**Computed maximum zone-centre phonon frequency without LO shift, mean nearest-neighbour distance and minimum optical phonon frequency for a set of crystals of space group Pnma that contain oxygen**

We report the maximum zone-centre phonon frequency without LO shift, mean nearest-neighbour distance and minimum optical phonon frequency of 15 crystals of space group Pnma that contain oxygen, calculated at the SevenNet-l3i5 level with SevenNet.

| crystal | max. phonon at Γ, no LO shift (cm⁻¹) | mean nearest-neighbour distance (Å) | min. optical phonon at Γ (cm⁻¹) |
|---|---|---|---|
| LuCrO3 | 670.02 | 2.046 | 66.85 |
| VSeO5 | 975.31 | 1.699 | -356.47 |
| In2SnO5 | 819.76 | 2.045 | -73.43 |
| WSbO5 | 962.17 | 1.936 | -110.45 |
| Sc2SnO5 | 834.31 | 1.981 | 37.27 |
| HfSeO5 | 966.22 | 1.733 | -57.74 |
| ZrSO5 | 1166.05 | 1.612 | -45.15 |
| MgGeO3 | 708.81 | 1.946 | -60.94 |
| Al2SnO5 | 951.02 | 1.821 | -78.42 |
| Na2HIO | 3688.54 | 1.937 | 23.50 |
| HfSO5 | 1147.10 | 1.604 | -51.23 |
| WAsO5 | 1010.68 | 1.758 | -477.08 |
| CuAsO | 578.69 | 1.897 | 26.84 |
| YCrO3 | 666.69 | 2.066 | 95.42 |
| LaCrO3 | 701.41 | 2.099 | 82.59 |

Across the table, the mean nearest-neighbour distance spans from 1.604 Å in HfSO5 up to 2.099 Å in LaCrO3. A higher maximum zone-centre phonon frequency without LO shift is, for the most part, accompanied by a smaller mean nearest-neighbour distance. Comparing In2SnO5 with CuAsO illustrates a departure from the trend. With a maximum zone-centre phonon frequency without LO shift of 819.76 cm⁻¹ against 578.69 cm⁻¹, In2SnO5 might be expected to follow the pattern, yet its mean nearest-neighbour distance of 2.045 Å is larger than the 1.897 Å found for CuAsO.

The phonon frequencies are tabulated with imaginary values shown as negative numbers. Any such value indicates instability of the structure in its present form.